# Calculated minimum direct gaps for crystals that contain silicon

In the following table, 17 crystals that contain silicon are compared by their minimum direct gaps. These values come from calculations with r2SCAN+rVV10 in VASP 6.6.1. The crystal structures used here had been relaxed beforehand with a different method, PBEsol. The mean atomic mass is included for comparison. It is found from the formula rather than from the calculations.

```json
[
  {"crystal": "Cd2SiGeN4 (P2_1)", "minimum direct gap (eV)": 2.13, "mean atomic mass (u)": 48},
  {"crystal": "Cs2SiSe3 (C2/m)", "minimum direct gap (eV)": 2.62, "mean atomic mass (u)": 88},
  {"crystal": "Si2GePbO8 (C2)", "minimum direct gap (eV)": 2.44, "mean atomic mass (u)": 39},
  {"crystal": "Ru2SiGe (P2_1)", "minimum direct gap (eV)": 0.34, "mean atomic mass (u)": 76},
  {"crystal": "SiGe2SnO8 (C2/m)", "minimum direct gap (eV)": 2.54, "mean atomic mass (u)": 35},
  {"crystal": "HfSiC2 (R3m)", "minimum direct gap (eV)": 1.55, "mean atomic mass (u)": 58},
  {"crystal": "SiGeSn2O8 (I-4)", "minimum direct gap (eV)": 2.34, "mean atomic mass (u)": 39},
  {"crystal": "Si5Ge5Sn2 (Pm)", "minimum direct gap (eV)": 0.20, "mean atomic mass (u)": 62},
  {"crystal": "ZrSiO4 (Cmmm)", "minimum direct gap (eV)": 1.97, "mean atomic mass (u)": 31},
  {"crystal": "Ti2SiGeN4O2 (P1)", "minimum direct gap (eV)": 2.90, "mean atomic mass (u)": 28},
  {"crystal": "SiGeO4 (P2_12_12)", "minimum direct gap (eV)": 4.09, "mean atomic mass (u)": 27},
  {"crystal": "ZrSiC2 (P3m1)", "minimum direct gap (eV)": 1.18, "mean atomic mass (u)": 36},
  {"crystal": "SiO2 (P3_221)", "minimum direct gap (eV)": 6.65, "mean atomic mass (u)": 20},
  {"crystal": "SiGeO4 (I4_1md)", "minimum direct gap (eV)": 3.81, "mean atomic mass (u)": 27},
  {"crystal": "Zn4SiGeO8 (P3m1)", "minimum direct gap (eV)": 2.54, "mean atomic mass (u)": 35},
  {"crystal": "Ru2Si3 (P-4c2)", "minimum direct gap (eV)": 0.49, "mean atomic mass (u)": 57},
  {"crystal": "La2ZnSiO6 (P4/mmm)", "minimum direct gap (eV)": 1.95, "mean atomic mass (u)": 47}
]
```

On the whole, the minimum direct gap tends to be smaller where the mean atomic mass is higher. An exception is Cs2SiSe3: its mean atomic mass is higher than that of ZrSiC2 (88 u against 36 u), yet its minimum direct gap is larger (2.62 eV against 1.18 eV).